## On the density of states near the Fermi level, volume per atom and Fermi velocity of crystals of space group R-3m

For 15 crystals of space group R-3m, the density of states near the Fermi level, volume per atom and Fermi velocity were calculated with PBE, using VASP. The results are collected in the following table.

| crystal | DOS within 0.2 eV of the Fermi level (states/eV per atom) | volume per atom (Å³) | mean Fermi velocity (×10⁵ m/s) |
|---|---|---|---|
| Ba2N | 0.61 | 35.420 | 2.8 |
| BiTe | 0.68 | 33.734 | 11.1 |
| GaInTe2 | 0.46 | 28.508 | 8.3 |
| CeZr | 2.54 | 25.433 | 2.5 |
| GaInAs2 | 0.58 | 21.661 | 7.5 |
| YZrS2 | 0.48 | 19.376 | 7.2 |
| TaMo | 0.96 | 17.433 | 5.6 |
| Ni2PI | 0.76 | 16.556 | 3.5 |
| TiGe | 0.94 | 16.442 | 3.6 |
| AgPt | 0.41 | 16.394 | 8.2 |
| TiCu | 1.23 | 14.563 | 3.2 |
| TiNi | 1.22 | 13.876 | 2.5 |
| CoPt | 1.10 | 13.605 | 3.8 |
| CoRh | 1.50 | 12.799 | 3.5 |
| TiMoC2 | 0.34 | 10.229 | 5.2 |

In this table, knowing the volume per atom of a crystal said little about its Fermi velocity.

PBE usually gives volumes slightly larger than measured, and so densities slightly too low.